**Effective electron mass, minimum direct gap and effective hole mass of crystals that contain zinc**

For 9 crystals that contain zinc I calculated effective electron mass, minimum direct gap and effective hole mass with PBE. The runs were done in GPAW, and the results are in the table. The structures had been relaxed with PBEsol beforehand.

```
crystal	electron mass (mₑ)	minimum direct gap (eV)	hole mass (mₑ)
MgZn2TeS2 (P3m1)	0.2	0.574	0.28
Zn4Te3Se (P3m1)	0.1	0.711	0.23
ZnO (wurtzite)	0.1	0.791	0.44
MgZnCd2Te4 (P3m1)	0.1	1.065	0.24
ZnGeP2 (I-42d)	0.4	1.371	0.19
MgZnPbS3 (P3m1)	0.3	1.634	0.40
MgZnSeS (P3m1)	0.2	2.047	0.36
ZrZnBr6 (R-3)	0.9	2.114	0.67
MgZnSi2O6 (R3)	0.4	4.793	2.23
```

Minimum direct gap ranges from 0.574 eV for MgZn2TeS2 to 4.793 eV for MgZnSi2O6. In most cases, the crystal with the larger minimum direct gap also has the larger effective electron mass.

Compare MgZnCd2Te4 with MgZn2TeS2: minimum direct gap 1.065 eV against 0.574 eV, so MgZnCd2Te4 has the larger minimum direct gap. Its effective electron mass, 0.1 mₑ, is still smaller than the 0.2 mₑ of MgZn2TeS2. MgZnSeS and ZnGeP2 are another exception: MgZnSeS has the larger minimum direct gap (2.047 eV against 1.371 eV), yet its effective electron mass is smaller (0.2 mₑ against 0.4 mₑ). For the 3 entries that contain tellurium, the average minimum direct gap comes to 0.783 eV, and for the remainder to 2.125 eV.